## Computed values for films with (111) faces: maximum atomic spin moment and density of states near the Fermi level

For 9 films with (111) faces I ran PBEsol calculations in FLEUR MaX-R8.1. The table shows the resulting maximum atomic spin moment and density of states near the Fermi level. Before these calculations, the geometries had already been relaxed with PBE.

\begin{tabular}{lrrrr}
\hline
crystal & crystal structure & film & max. spin moment of an atom (μB) & DOS within 0.2 eV of the Fermi level (states/eV per atom) \\
\hline
Ni2Cu3(111) & – & 10 Å, Ni at the surface & 0.42 & 1.04 \\
MnNi3(111) & Cu3Au type & 8.2 Å & 3.56 & 1.14 \\
Ni3Cu3Pd2(111) & – & 8 Å, Cu at the surface & 0.65 & 1.27 \\
Co3Ni3Pd2(111) & – & 8 Å, Co at the surface & 1.94 & 1.30 \\
Co3Cu2(111) & – & 10 Å, Cu at the surface & 1.67 & 0.85 \\
Ni3Pt(111) & Cu3Au type & 4.2 Å & 0.79 & 1.87 \\
Fe3Ni(111) & Cu3Au type & 4.1 Å & 2.76 & 1.18 \\
FeNi3(111) & Cu3Au type & 6.1 Å & 2.99 & 0.95 \\
Ni3Au3Pd2(111) & – & 8 Å, Au at the surface & 0.77 & 1.25 \\
\hline
\end{tabular}

MnNi3(111) has the largest maximum atomic spin moment in the table at 3.56 μB, and Ni2Cu3(111) has the smallest maximum atomic spin moment at 0.42 μB. As far as I can tell, the density of states near the Fermi level doesn't follow the maximum atomic spin moment here, in either direction. Averaged over the 3 crystals that contain copper, the maximum atomic spin moment is 0.91 μB. For the rest it is 2.13 μB.